### Calculated effective electron mass and band gap of crystals that contain bismuth

The following entries cover 6 crystals that contain bismuth. Their effective electron mass and band gap are calculated values, obtained with PBE in CP2K. Before these calculations, the structures were relaxed with rev-vdW-DF2. The mean atomic mass is not a calculated result but follows directly from the formula.

| crystal | structure | electron mass (mₑ) | band gap (eV) | mean atomic mass (u) |
|---|---|---|---|---|
| Ba2TaBiO6 | Pmm2 | 1.087 | 1.81 | 76 |
| TaSn2BiO6 | Pmm2 | 0.634 | 1.51 | 72 |
| Ge2BiSbS5 | P3m1 | 0.235 | 0.49 | 71 |
| TaPb2BiO6 | Pmm2 | 0.556 | 1.31 | 90 |
| NbPb2BiO6 | Pmm2 | 0.563 | 1.35 | 81 |
| GeBi2Te4 | R-3m | 0.122 | 0.50 | 143 |

At one end of the range stands Ba2TaBiO6, with an effective electron mass of 1.087 mₑ. At the other stands GeBi2Te4, with 0.122 mₑ. There is a general tendency for the effective electron mass to be larger in crystals with a larger band gap. Compared with Ge2BiSbS5, GeBi2Te4 has the larger band gap (0.50 eV against 0.49 eV) and yet the smaller effective electron mass (0.122 mₑ against 0.235 mₑ).